Listed here are 12 crystals of space group Cm with their effective hole mass and band gap, all calculated with PBEsol using Quantum ESPRESSO. It should be borne in mind that calculations such as these do not establish whether the crystals can be made. Several exist only on paper.

```
crystal	hole mass (mₑ)	band gap (eV)
Al4GaBN6	0.768	3.8
ScAl2N3	0.659	2.6
Mg3ZnO4	2.160	2.1
Al3Ga2AsP4	0.267	1.4
Y2AlGaN4	3.204	1.3
Mg4Pb4SeS7	0.377	1.3
Y2Sc2InN5	0.470	1.0
Ga5As3P2	0.128	0.9
Mg2Sn2SeS3	0.602	0.7
Ga5As4P	0.115	0.7
Al3Ga3InSb7	0.078	0.4
AlGa4InAs6	0.081	0.4
```

Crystals with a larger effective hole mass tend to have a larger band gap as well. Compare Y2AlGaN4 with ScAl2N3: the effective hole mass is 3.204 mₑ for Y2AlGaN4 and 0.659 mₑ for ScAl2N3, so larger for Y2AlGaN4, whereas the band gap of Y2AlGaN4, 1.3 eV, is smaller than that of ScAl2N3, 2.6 eV. For the 4 crystals that contain nitrogen, the band gap averages 2.2 eV. The remaining entries average 1.0 eV.